The lattice parameter b and mean nearest-neighbour distance shown for these 15 crystals of space group Immm that contain sulfur come from PET-MAD-S 1.6 calculations run in UPET.

```
crystal    b (Å)  mean nearest-neighbour distance (Å)
Zn3Se2S   5.2405                                 2.57
Ge5SeS4   5.4715                                 2.71
Hg2SnS3   5.5190                                 2.76
Ge3Se2S   5.5728                                 2.76
Ge7Se5S2  5.5824                                 2.76
Cd7Se5S2  5.6193                                 2.77
Hg5SeS4   5.6384                                 2.75
CdPb2S3   5.8959                                 2.80
Sn3Se2S   5.9688                                 2.96
Pb3SeS2   6.0522                                 2.99
Pb5Se2S3  6.0675                                 3.00
Pb3Se2S   6.1202                                 3.03
Pb7Se5S2  6.1299                                 3.04
Pb5Se4S   6.1472                                 3.05
Ba2SrS3   6.3117                                 3.11
```

Crystals with a larger mean nearest-neighbour distance tend to have a larger lattice parameter b, though not in every case. Hg2SnS3 has a larger mean nearest-neighbour distance than Hg5SeS4 (2.76 Å against 2.75 Å). Its lattice parameter b, at 5.5190 Å, is nevertheless smaller than the 5.6384 Å of Hg5SeS4. Down one group of the periodic table, the mean nearest-neighbour distance rises at every step: Ge3Se2S 2.76 Å, Sn3Se2S 2.96 Å, Pb3Se2S 3.03 Å. At 3.11 Å, the mean nearest-neighbour distance of Ba2SrS3 is the largest in the table. That of Zn3Se2S, at 2.57 Å, is the smallest.